Crystals of space group P-3m1 that contain oxygen: elastic constant C12, elastic constant C11, shear modulus and band gap

For 6 crystals of space group P-3m1 that contain oxygen, elastic constant C12, elastic constant C11, shear modulus and band gap were calculated with r2SCAN using the unnamed plane-wave code. The results are listed below.

| crystal | C12 (GPa) | C11 (GPa) | shear modulus (GPa) | band gap (eV) |
|---|---|---|---|---|
| Sr3Ti2RuO9 | 119.0 | 332.10 | 108 | 0.000 |
| AlGa2InO6 | 205.9 | 315.32 | 81 | 2.889 |
| Sr3Zr2RuO9 | 123.2 | 277.74 | 78 | 0.000 |
| La2O3 | 127.0 | 212.44 | 43 | 4.227 |
| Mg2GeO4 | 75.5 | 182.33 | 68 | 4.300 |
| CsScMo2O8 | 37.8 | 86.07 | 19 | 4.127 |

The table shows a tendency for band gap to be smaller where elastic constant C11 is higher. AlGa2InO6 and Sr3Zr2RuO9 do not fit this pattern. Elastic constant C11 is higher for AlGa2InO6 (315.32 GPa against 277.74 GPa), while its band gap is larger (2.889 eV against 0.000 eV).